Crystals that contain magnesium: net spin moment per atom and volume per atom

This section reports the net spin moment per atom and volume per atom of 10 crystals that contain magnesium. The values were computed at the PBE+U level using VASP 6.6.1. Mean atomic masses are taken from the formula of each crystal.

```
crystal	net moment per atom (μB)	mean atomic mass (u)	volume per atom (Å³)
Mg2CoBiO6 (Cmcm)	0.00	41.25	13.2
Mg2V2CrO8 (Cmce)	0.31	25.42	11.7
MgMn8O13 (R-3)	1.46	30.54	11.3
MgCr8Fe3O16 (P-4m2)	0.43	30.85	11.1
Cs3MgNi2F9 (P6_3/mmc)	0.27	47.43	15.9
MgNb2V2O9 (Cmc2_1)	0.00	32.57	11.3
Mg2Nb2CoO8 (C2/c)	0.23	32.41	11.5
MgCrB3O7 (Cmme)	0.00	18.39	8.7
Mg2FeMo2O8 (Cmce)	0.15	32.64	12.3
MgVFeO4 (Cmcm)	0.00	27.87	11.9
```

MgMn8O13 and Mg2Nb2CoO8 have nearly the same volume per atom, at 11.3 Å³ and 11.5 Å³. Their net spin moments per atom, however, differ clearly: 1.46 μB and 0.23 μB. Knowing the volume per atom of a crystal in this table says little about its net spin moment per atom.